**Tabulated mean nearest-neighbour distance, density and formation energy of crystals of space group Pmm2 that contain silicon**

The table below lists the mean nearest-neighbour distance, density and formation energy of 9 crystals of space group Pmm2 that contain silicon, calculated with PET-OMAD-S in UPET.

| crystal | mean nearest-neighbour distance (Å) | density (g/cm³) | formation energy (eV/atom) |
|---|---|---|---|
| TiTaSiGe | 2.61 | 8.8 | −0.421 |
| HfSiSnC | 2.16 | 7.8 | 0.378 |
| ZrHf2TiSi4 | 2.67 | 7.6 | −0.567 |
| HfV3Si4 | 2.52 | 6.6 | −0.378 |
| HfTi3Si4 | 2.61 | 6.0 | −0.580 |
| Ti3NbSi2Ge2 | 2.66 | 5.9 | −0.502 |
| TaSi5Ge6 | 2.41 | 4.8 | 0.248 |
| Si3Ge4Sn | 2.43 | 4.5 | 0.041 |
| Si5Ge6Sn | 2.41 | 4.3 | 0.033 |

The highest formation energy in the table belongs to HfSiSnC (0.378 eV/atom), the lowest to HfTi3Si4 (−0.580 eV/atom). In general, a larger mean nearest-neighbour distance goes with a lower formation energy, although the trend is not strict. One counterexample is Ti3NbSi2Ge2, whose mean nearest-neighbour distance of 2.66 Å is larger than that of HfTi3Si4 (2.61 Å). Its formation energy of −0.502 eV/atom is nevertheless higher than the −0.580 eV/atom found for HfTi3Si4. A mean formation energy of −0.517 eV/atom is found for the 4 crystals that contain titanium, compared with 0.064 eV/atom for the rest.